Below you'll find density, volume per atom and shear modulus of 13 crystals that contain tellurium, as calculated with PET-OMat-S in UPET.

```
crystal,structure,density (g/cm³),volume per atom (Å³),shear modulus (GPa)
K6ZnTe4,P6_3mc,3.04,40.26,7.04
In2Te5,I4/m,5.58,36.89,14.30
ZnInAgTe3,Cm,5.59,33.21,14.41
Zn4Cd4Te7Se,P3m1,5.45,32.06,16.88
Pb4Te2SeS,Fmmm,7.76,31.95,20.16
Pb4TeS3,Pm-3m,7.43,29.39,24.02
Ge2Sn2TeSe3,Pmmm,5.82,26.65,25.58
CrTe,rock salt,6.34,23.50,26.07
Zn4TeSe2S,Ama2,4.98,24.14,26.53
Sc2GeTe4,Cccm,5.39,29.59,27.18
Mg3Te2Se,P-3m1,4.56,24.71,32.94
NbTeO,Pmn2_1,7.06,18.54,33.41
ZrTe,NiAs type,7.55,24.05,60.82
```

Mostly, the crystals with a higher shear modulus show a smaller volume per atom. Against the tendency, Mg3Te2Se and CrTe stand the other way round in volume per atom: Mg3Te2Se has the higher shear modulus (32.94 GPa vs. 26.07 GPa), but a volume per atom of 24.71 Å³, which is larger than 23.50 Å³.

The same thing happens with Sc2GeTe4 and Ge2Sn2TeSe3. Although Sc2GeTe4 has a higher shear modulus (27.18 GPa vs. 25.58 GPa), its volume per atom is larger, with 29.59 Å³ for Sc2GeTe4 against 26.65 Å³ for Ge2Sn2TeSe3. The highest shear modulus in the table belongs to ZrTe at 60.82 GPa, and the lowest to K6ZnTe4 at 7.04 GPa.